Results for crystals of space group I4/mmm that contain gold: bulk modulus, basal-plane product of resistivity and mean free path, shear modulus and elastic constant C33

The bulk modulus, basal-plane product of resistivity and mean free path, shear modulus and elastic constant C33 of 6 crystals of space group I4/mmm that contain gold were computed at the PBEsol level with the unnamed plane-wave code. The table below collects the results.

```json
[
  {"crystal": "ZrAu2", "bulk modulus (GPa)": 167.82, "basal-plane product of resistivity and mean free path (×10⁻¹⁶ Ω m²)": 27.00, "shear modulus (GPa)": 36.28, "C33 (GPa)": 293},
  {"crystal": "ScAu2", "bulk modulus (GPa)": 139.37, "basal-plane product of resistivity and mean free path (×10⁻¹⁶ Ω m²)": 15.44, "shear modulus (GPa)": 53.90, "C33 (GPa)": 257},
  {"crystal": "LuAu2", "bulk modulus (GPa)": 126.62, "basal-plane product of resistivity and mean free path (×10⁻¹⁶ Ω m²)": 15.92, "shear modulus (GPa)": 49.37, "C33 (GPa)": 246},
  {"crystal": "AlAu2", "bulk modulus (GPa)": 154.62, "basal-plane product of resistivity and mean free path (×10⁻¹⁶ Ω m²)": 10.02, "shear modulus (GPa)": 30.32, "C33 (GPa)": 218},
  {"crystal": "Cu2AgAu", "bulk modulus (GPa)": 155.10, "basal-plane product of resistivity and mean free path (×10⁻¹⁶ Ω m²)": 8.26, "shear modulus (GPa)": 38.03, "C33 (GPa)": 163},
  {"crystal": "InCuAu2", "bulk modulus (GPa)": 138.44, "basal-plane product of resistivity and mean free path (×10⁻¹⁶ Ω m²)": 8.41, "shear modulus (GPa)": 19.32, "C33 (GPa)": 152}
]
```

- At 27.00 ×10⁻¹⁶ Ω m², ZrAu2 showed the largest basal-plane product of resistivity and mean free path of the table. Cu2AgAu showed the smallest basal-plane product of resistivity and mean free path, at 8.26 ×10⁻¹⁶ Ω m².
- A higher elastic constant C33 generally went together with a larger basal-plane product of resistivity and mean free path.
- ScAu2 and LuAu2 did not follow this tendency. ScAu2 had the higher elastic constant C33 of the two (257 GPa against 246 GPa), but its basal-plane product of resistivity and mean free path of 15.44 ×10⁻¹⁶ Ω m² was smaller than the 15.92 ×10⁻¹⁶ Ω m² of LuAu2.